Listed: shear modulus, density and mean nearest-neighbour distance of 6 crystals of space group P2_1/c, computed with SevenNet-0 in SevenNet. No calculation was needed for the mean atomic mass, which follows directly from the formula.

| crystal | shear modulus (GPa) | density (g/cm³) | mean nearest-neighbour distance (Å) | mean atomic mass (u) |
|---|---|---|---|---|
| HfSe2 | 26.28 | 7.976 | 2.68 | 112.1 |
| HfS2 | 34.02 | 6.722 | 2.55 | 80.9 |
| SrLa2SnO6 | 40.15 | 5.998 | 2.20 | 58.0 |
| La2ScInO6 | 59.45 | 6.324 | 2.19 | 53.4 |
| HfMoO4 | 62.25 | 7.473 | 2.05 | 56.4 |
| HfO2 | 90.59 | 10.017 | 2.09 | 70.2 |

At 90.59 GPa, the shear modulus of HfO2 is the highest in the table. The lowest is that of HfSe2, at 26.28 GPa. Where the shear modulus is higher, the mean nearest-neighbour distance is usually smaller.

Compare HfO2 (shear modulus 90.59 GPa, mean nearest-neighbour distance 2.09 Å) with HfMoO4 (shear modulus 62.25 GPa, mean nearest-neighbour distance 2.05 Å). HfO2 has the higher shear modulus, yet the larger mean nearest-neighbour distance. The shear modulus decreases at each step down the group: HfO2 90.59 GPa, HfS2 34.02 GPa, HfSe2 26.28 GPa.